Ruthenium-doped crystals and their distance to the site's neighbours and maximum gap near the Fermi level

So far, 6 ruthenium-doped crystals have been calculated with r2SCAN+D3(BJ)-ATM in the unnamed code, and their distance to the site's neighbours and maximum gap near the Fermi level are listed in the table.

```
crystal,crystal structure,defect,mean distance to neighbours (Å),max. gap near the Fermi level (eV)
LiNbO3,R-3,"Ru-doped, cell of 40 atoms",1.965,1.8
ZrO2,P4_2/nmc,"Ru-doped, cell of 48 atoms",1.966,0.8
KNbO3,Amm2,"Ru-doped, cell of 40 atoms",1.973,1.3
SnO2,P4_2/mnm,"Ru-doped, cell of 24 atoms",2.005,0.9
ZnS,P6_3mc,"Ru-doped, cell of 48 atoms",2.332,0.5
CdTe,zinc blende,"Ru-doped, cell of 32 atoms",2.621,0.5
```

Crystals with a larger maximum gap near the Fermi level mostly have a smaller distance to the site's neighbours, though not in every case. For Ru-doped KNbO3 and Ru-doped ZrO2, things go the other way: Ru-doped KNbO3 leads in maximum gap near the Fermi level with 1.3 eV against 0.8 eV, but its distance to the site's neighbours is larger, at 1.973 Å compared with 1.966 Å.